### Calculated distance to the site's neighbours, change in volume per atom and substitution energy of titanium-doped crystals that contain nitrogen

For 13 titanium-doped crystals that contain nitrogen I ran PBEsol calculations in VASP. The table shows the resulting distance to the site's neighbours, change in volume per atom and substitution energy.

```
crystal    crystal structure                      defect  mean distance to neighbours (Å)  change in volume (%)  substitution energy (eV)
Al2GaInN4              P-42m  Ti-doped, cell of 32 atoms                            1.992                  0.83                    -0.632
TaNb2VN4                Pmm2  Ti-doped, cell of 32 atoms                            2.154                 -0.80                    -0.577
VMo3N4                 P-3m1  Ti-doped, cell of 32 atoms                            2.118                  0.57                    -1.026
Sc5AlN6                 C2/m  Ti-doped, cell of 24 atoms                            2.133                 -2.01                     0.018
Hf4CN3                 Pm-3m  Ti-doped, cell of 32 atoms                            2.245                 -0.82                     0.383
WMo3N4                 P-3m1  Ti-doped, cell of 32 atoms                            2.180                 -0.42                    -3.202
AlGaIn2N4                I-4  Ti-doped, cell of 32 atoms                            1.968                 -0.82                    -2.107
HfTa2NbN4              P-6m2  Ti-doped, cell of 32 atoms                            2.199                 -1.01                    -0.087
Hf4C3N                 Pm-3m  Ti-doped, cell of 32 atoms                            2.254                 -0.98                     0.614
Sc2AlInN4               P2/m  Ti-doped, cell of 32 atoms                            2.170                  0.39                    -0.961
Hf2CN                   C2/m  Ti-doped, cell of 32 atoms                            2.239                 -0.93                     0.515
Zr3HfN4                 Cmmm  Ti-doped, cell of 32 atoms                            2.217                 -0.92                     0.409
Zr4Ru2N                Fd-3m  Ti-doped, cell of 28 atoms                            2.600                 -1.25                    -0.369
```

As a rough trend, the entries with a larger distance to the site's neighbours also have a higher substitution energy. One case that doesn't fit is Ti-doped WMo3N4 compared with Ti-doped Al2GaInN4. The distance to the site's neighbours of Ti-doped WMo3N4 is 2.180 Å and that of Ti-doped Al2GaInN4 is 1.992 Å, but the substitution energy of Ti-doped WMo3N4 (-3.202 eV) is lower than the -0.632 eV of Ti-doped Al2GaInN4. I treated the defects as neutral and took the pure elements as the reference for exchanged atoms.